Calculated minimum optical phonon frequency, bulk modulus, transverse speed of sound and shear modulus for crystals of space group Pnma

This brief covers 11 crystals of space group Pnma. The minimum optical phonon frequency, bulk modulus, transverse speed of sound and shear modulus in the table come from my PBEsol calculations in VASP 6.6.1.

| crystal | min. optical phonon at Γ (cm⁻¹) | bulk modulus (GPa) | transverse speed of sound (km/s) | shear modulus (GPa) |
|---|---|---|---|---|
| TiCu | 53.10 | 134.44 | 2.7 | 46.6 |
| CoB | 208.25 | 331.83 | 4.6 | 163.7 |
| PdSi | 95.80 | 171.99 | 3.0 | 67.3 |
| Sr2Ge | 51.59 | 29.56 | 2.0 | 17.3 |
| TiSi | 170.83 | 155.90 | 4.9 | 106.0 |
| ZrSi | 150.41 | 151.98 | 4.2 | 100.0 |
| CsBaBr3 | 16.36 | 14.71 | 1.2 | 6.2 |
| TaPdSi | 84.45 | 224.06 | 2.8 | 89.6 |
| TiB | 254.73 | 218.29 | 6.5 | 199.8 |
| Sr2Pb | 39.84 | 23.37 | 1.5 | 13.1 |
| ZnSiO3 | 138.14 | 263.93 | 5.1 | 147.0 |

The bulk modulus and the shear modulus tend to rise together in this table. I note an exception in PdSi and ZrSi. The bulk modulus is 171.99 GPa for PdSi and 151.98 GPa for ZrSi, and the shear modulus is 67.3 GPa and 100.0 GPa, so the shear modulus of PdSi is lower. The highest bulk modulus in the table belongs to CoB, at 331.83 GPa, and the lowest to CsBaBr3, at 14.71 GPa.